## Density and volume per atom of crystals of space group Fm-3m

The values in the table are computed ones: the density and volume per atom of 14 crystals of space group Fm-3m, from MS2 runs in GPAW.

| crystal | density (g/cm³) | volume per atom (Å³) |
|---|---|---|
| Os3Si | 18.2 | 13.62 |
| Li3Sb | 3.4 | 17.21 |
| K2TaCl6 | 3.2 | 26.95 |
| AlCu3 | 7.5 | 12.03 |
| Li3Hg | 5.4 | 17.04 |
| BaSrTi2O6 | 5.6 | 12.42 |
| K2SiF6 | 2.8 | 14.63 |
| K3Sb | 2.6 | 37.71 |
| Ca6SiGeO2 | 3.0 | 20.93 |
| Cu3Sb | 9.1 | 14.30 |
| BaSrHf2O6 | 7.9 | 14.28 |
| AlRe3 | 17.1 | 14.25 |
| Mo3Si | 9.0 | 14.60 |
| Ba2NiWO6 | 7.8 | 13.13 |

The highest density belongs to Os3Si (18.2 g/cm³), the lowest density to K3Sb (2.6 g/cm³). The density and the volume per atom broadly run against each other here. Where the density is higher, the volume per atom is mostly smaller. Compare Cu3Sb with BaSrTi2O6. Although Cu3Sb has a higher density (9.1 g/cm³ versus 5.6 g/cm³), its volume per atom is larger (14.30 Å³ versus 12.42 Å³). Density is the mean atomic mass divided by the volume per atom. For Cu3Sb the mean mass is 78 u, against 42 u for BaSrTi2O6, and this outweighs the larger volume per atom of Cu3Sb, so Cu3Sb is the denser one. Likewise, AlRe3 has a higher density than AlCu3 (17.1 g/cm³ and 7.5 g/cm³), whereas its volume per atom, 14.25 Å³, is larger than the 12.03 Å³ of AlCu3. It can seem odd that AlRe3 is denser than AlCu3 while having the larger volume per atom. The explanation is the mean atomic mass, 146 u for AlRe3 against 54 u for AlCu3. Of the crystals in the table, 3 contain potassium. Their mean density is 2.9 g/cm³, while the others have a mean of 8.5 g/cm³.